The degree of spin polarisation near the Fermi level and formation energy of crystals that contain selenium

Collected here are the degree of spin polarisation near the Fermi level and formation energy of 6 crystals that contain selenium, as obtained from PBE+D3(BJ) calculations in VASP.

<table>
<tr><th>crystal</th><th>structure</th><th>degree of spin polarisation (%)</th><th>formation energy (eV/atom)</th></tr>
<tr><td>VSeS</td><td>P-3m1</td><td>23.4</td><td>-0.84</td></tr>
<tr><td>VWSe2S2</td><td>P3m1</td><td>57.4</td><td>-0.80</td></tr>
<tr><td>VSe2</td><td>CdI2 type</td><td>2.6</td><td>-0.69</td></tr>
<tr><td>MgTiP2Se6</td><td>C2</td><td>62.5</td><td>-0.54</td></tr>
<tr><td>VSn2Te3SeS2</td><td>P3m1</td><td>45.9</td><td>-0.30</td></tr>
<tr><td>Re2TeSe3</td><td>P3m1</td><td>29.9</td><td>-0.01</td></tr>
</table>

As far as this table shows, the degree of spin polarisation near the Fermi level cannot be told from the formation energy. MgTiP2Se6 has the highest degree of spin polarisation near the Fermi level in the table, 62.5 %, and VSe2 the lowest degree of spin polarisation near the Fermi level, 2.6 %.